Listed below are the mean nearest-neighbour distance and surface energy of 6 films that contain germanium, as calculated with PET-MAD-S 1.6 in UPET.

| crystal | crystal structure | film | mean nearest-neighbour distance (Å) | surface energy (J/m²) |
|---|---|---|---|---|
| W3Si4Ge2(010) | C2/m | 9.1 Å | 2.549 | 1.9 |
| PtGe(001) | Pnma | 12.1 Å | 2.510 | 1.1 |
| PtIrGe2(010) | Pmc2_1 | 12.5 Å | 2.431 | 1.8 |
| SrNi2Ge2(100) | I4/mmm | 4.2 Å | 2.419 | 1.1 |
| Cu2GeSe3(010) | Cc | 11.8 Å | 2.369 | 0.4 |
| MgGeO3(0001) | R-3 | 13.9 Å | 1.892 | 1.1 |

On the whole, a larger mean nearest-neighbour distance tends to come with a higher surface energy. This does not hold for PtGe(001) and PtIrGe2(010). The mean nearest-neighbour distance of PtGe(001) is larger (2.510 Å against 2.431 Å), but its surface energy of 1.1 J/m² is lower than the 1.8 J/m² of PtIrGe2(010).